This table gives calculated values of mean nearest-neighbour distance, density of states near the Fermi level and formation energy for 9 crystals of space group P6_3/mmc that contain antimony. The calculations were done with PBE in VASP. The mean atomic mass is included for comparison. It follows from the formula rather than from the calculations.

| crystal | mean atomic mass (u) | mean nearest-neighbour distance (Å) | DOS within 0.2 eV of the Fermi level (states/eV per atom) | formation energy (eV/atom) |
|---|---|---|---|---|
| Ni3Sb | 74.46 | 2.60 | 0.83 | −0.14 |
| NiSb | 90.23 | 2.52 | 0.75 | 0.04 |
| NaSb | 72.38 | 3.01 | 0.75 | 0.30 |
| Hf3Sb | 164.31 | 3.08 | 1.20 | −0.22 |
| PdSb | 114.09 | 2.68 | 0.69 | −0.17 |
| Ta2Sb | 161.22 | 2.81 | 0.76 | 0.26 |
| PbSbO2 | 90.24 | 2.20 | 0.32 | −0.84 |
| HfNi2Sb | 104.41 | 2.59 | 0.68 | −0.53 |
| TiCuSb | 77.72 | 2.71 | 1.20 | −0.17 |

The largest mean nearest-neighbour distance in this table is that of Hf3Sb, 3.08 Å, while the smallest is that of PbSbO2, 2.20 Å. Broadly speaking, where the density of states near the Fermi level is higher, the mean nearest-neighbour distance is larger as well. Compare Ni3Sb with NaSb. Although Ni3Sb has the higher density of states near the Fermi level of the two (0.83 states/eV per atom and 0.75 states/eV per atom), its mean nearest-neighbour distance of 2.60 Å is smaller than the 3.01 Å of NaSb.